The following table holds net spin moments per atom of 17 crystals that contain hafnium, as computed with r2SCAN in VASP. We take structures that were relaxed beforehand with PBEsol, not with the method of these calculations. The column of mean atomic mass comes from the chemical formula alone.

| crystal | mean atomic mass (u) | net moment per atom (μB) |
|---|---|---|
| HfV (WC type) | 114.72 | 0.73 |
| Hf3CrN4 (Pm-3m) | 80.44 | 0.42 |
| Hf3VN4 (P4/mmm) | 80.31 | 0.28 |
| Hf2CrN3 (C2/c) | 75.17 | 0.44 |
| Hf2VN3 (I4/mmm) | 74.99 | 0.36 |
| HfCrN2 (P3m1) | 64.62 | 0.67 |
| Hf3VO8 (P-4m2) | 59.53 | 0.08 |
| HfMoO4 (P2_1/c) | 56.41 | 0.33 |
| HfTiCrN3 (P3m1) | 53.40 | 0.00 |
| HfVCu2O4 (P4/mmm) | 52.56 | 0.32 |
| Sr3HfVO7 (I4mm) | 50.36 | 0.08 |
| HfVO4 (P2_1) | 48.90 | 0.17 |
| HfVO4 (Pc) | 48.90 | 0.17 |
| ZrHfNbMoO8 (P2) | 48.88 | 0.25 |
| ZrHfTiMoO8 (P2) | 45.13 | 0.17 |
| HfTi2MoO8 (Cmmm) | 41.51 | 0.17 |
| HfTi2VO8 (P2) | 37.76 | 0.08 |

The net spin moment per atom and the mean atomic mass tend to rise together here: a larger net spin moment per atom usually comes with a higher mean atomic mass. Compare ZrHfNbMoO8 with Hf3VO8: the net spin moment per atom of ZrHfNbMoO8 is larger (0.25 μB against 0.08 μB), and still its mean atomic mass is lower, at 48.88 u against 59.53 u.